**Calculated density and volume per atom of crystals of space group P-4m2 that contain nitrogen**

For 15 crystals of space group P-4m2 that contain nitrogen, we calculated density and volume per atom with PBE, using VASP 6.6.1. The results are given in the following table. Note on the table: the mean atomic mass follows from the formula and is not an output of the calculations.

<table>
<tr><th>crystal</th><th>density (g/cm³)</th><th>mean atomic mass (u)</th><th>volume per atom (Å³)</th></tr>
<tr><td>B2N3O</td><td>2.57</td><td>13.27</td><td>8.59</td></tr>
<tr><td>Zr2BN3</td><td>6.14</td><td>39.21</td><td>10.60</td></tr>
<tr><td>BSi2N</td><td>3.03</td><td>20.25</td><td>11.10</td></tr>
<tr><td>Al2GaN3</td><td>4.07</td><td>27.62</td><td>11.28</td></tr>
<tr><td>TaMnN2</td><td>8.57</td><td>65.98</td><td>12.79</td></tr>
<tr><td>ZnSnN2</td><td>6.33</td><td>53.03</td><td>13.92</td></tr>
<tr><td>W4N</td><td>17.43</td><td>149.87</td><td>14.28</td></tr>
<tr><td>CaZr3N2</td><td>6.31</td><td>56.96</td><td>15.00</td></tr>
<tr><td>Al3BN2</td><td>2.12</td><td>19.96</td><td>15.62</td></tr>
<tr><td>CaSi3N2</td><td>2.63</td><td>25.39</td><td>16.05</td></tr>
<tr><td>LuY2N3</td><td>6.46</td><td>65.80</td><td>16.92</td></tr>
<tr><td>Ge3N</td><td>5.36</td><td>57.97</td><td>17.95</td></tr>
<tr><td>LaLu2N3</td><td>8.08</td><td>88.48</td><td>18.19</td></tr>
<tr><td>NbI2N</td><td>6.13</td><td>90.18</td><td>24.42</td></tr>
<tr><td>Ca2Ge3N</td><td>2.90</td><td>52.01</td><td>29.77</td></tr>
</table>

The mean atomic mass and the density tend to rise together: a higher mean atomic mass usually comes with a higher density. Against this trend, NbI2N has a higher mean atomic mass than ZnSnN2 (90.18 u versus 53.03 u), and still the density of NbI2N is lower: 6.13 g/cm³ against 6.33 g/cm³.

NbI2N has the heavier atoms, yet it is less dense than ZnSnN2. The explanation is the volume per atom: 24.42 Å³ for NbI2N and 13.92 Å³ for ZnSnN2. Dividing mass by volume, the larger volume of NbI2N gives it the lower density. Among these crystals, W4N has the highest density (17.43 g/cm³), while Al3BN2 has the lowest (2.12 g/cm³).